### A table of density of states near the Fermi level and Fermi velocity for crystals that contain iodine

Below are calculated values of the density of states near the Fermi level and Fermi velocity for 8 crystals that contain iodine, obtained with PBE+D3(BJ) in GPAW 26.7.0. Unlike the other columns, the mean atomic mass comes straight from the chemical formula and was not calculated.

```json
[
  {"crystal": "CoI2", "structure": "P4/mmm", "DOS within 0.2 eV of the Fermi level (states/eV per atom)": 1.45, "mean atomic mass (u)": 104.24, "mean Fermi velocity (×10⁵ m/s)": 2.338},
  {"crystal": "BiI", "structure": "rock salt", "DOS within 0.2 eV of the Fermi level (states/eV per atom)": 0.84, "mean atomic mass (u)": 167.94, "mean Fermi velocity (×10⁵ m/s)": 10.412},
  {"crystal": "CaNiPI", "structure": "R3m", "DOS within 0.2 eV of the Fermi level (states/eV per atom)": 0.81, "mean atomic mass (u)": 64.16, "mean Fermi velocity (×10⁵ m/s)": 2.352},
  {"crystal": "Cu2PI", "structure": "P3m1", "DOS within 0.2 eV of the Fermi level (states/eV per atom)": 0.64, "mean atomic mass (u)": 71.24, "mean Fermi velocity (×10⁵ m/s)": 4.434},
  {"crystal": "ZrMoPI", "structure": "Pmm2", "DOS within 0.2 eV of the Fermi level (states/eV per atom)": 0.54, "mean atomic mass (u)": 86.26, "mean Fermi velocity (×10⁵ m/s)": 3.015},
  {"crystal": "IrAsI", "structure": "P3m1", "DOS within 0.2 eV of the Fermi level (states/eV per atom)": 0.45, "mean atomic mass (u)": 131.35, "mean Fermi velocity (×10⁵ m/s)": 5.602},
  {"crystal": "PdPtAsI", "structure": "R3m", "DOS within 0.2 eV of the Fermi level (states/eV per atom)": 0.42, "mean atomic mass (u)": 125.83, "mean Fermi velocity (×10⁵ m/s)": 5.715},
  {"crystal": "LaI2", "structure": "I4/mmm", "DOS within 0.2 eV of the Fermi level (states/eV per atom)": 0.40, "mean atomic mass (u)": 130.90, "mean Fermi velocity (×10⁵ m/s)": 4.351}
]
```

Across the table, the Fermi velocity ranges from 2.338 ×10⁵ m/s for CoI2 to 10.412 ×10⁵ m/s for BiI. The mean atomic mass tends to follow the Fermi velocity, being higher for most crystals whose Fermi velocity is higher. Cu2PI and CoI2 go against this tendency: with a Fermi velocity of 4.434 ×10⁵ m/s, Cu2PI exceeds CoI2 (2.338 ×10⁵ m/s) in this respect, yet its mean atomic mass, 71.24 u, is lower than that of CoI2, 104.24 u. A similar Fermi velocity, 4.434 ×10⁵ m/s for Cu2PI and 4.351 ×10⁵ m/s for LaI2, does not mean a similar mean atomic mass here: the values are 71.24 u and 130.90 u.